### Films that contain cadmium: surface energy and density of states near the Fermi level

We compute the surface energy and density of states near the Fermi level of 9 films that contain cadmium with PBEsol, using VASP, and collect the results in the table.

```
crystal            crystal structure   film  surface energy (J/m²)  DOS within 0.2 eV of the Fermi level (states/eV per atom)
CdSe(110)                  rock salt  8.0 Å                  0.517                                                      0.077
CdAu(11-20)                     R-3m  9.0 Å                  0.846                                                      0.350
CdCuSe2(11-20)                   R3m  6.0 Å                  0.427                                                      0.934
CdAuSn2(10-10)                 P-3m1  3.9 Å                  0.502                                                      0.532
Li3Cd(110)                     Fm-3m  7.0 Å                  0.677                                                      0.585
Hf4CdPt(100)                    C2/m  5.6 Å                  2.738                                                      2.054
Cd2SnTeSe2(11-20)               P3m1  6.3 Å                  0.541                                                      0.299
InCd3(010)                      Immm  5.5 Å                  0.390                                                      0.399
Na2CdFeAs2(001)                P-4m2  7.2 Å                  0.238                                                      0.727
```

We find no clear link between the surface energy and the density of states near the Fermi level in this set. The density of states near the Fermi level reaches its maximum for Hf4CdPt(100) (2.054 states/eV per atom) and its minimum for CdSe(110) (0.077 states/eV per atom).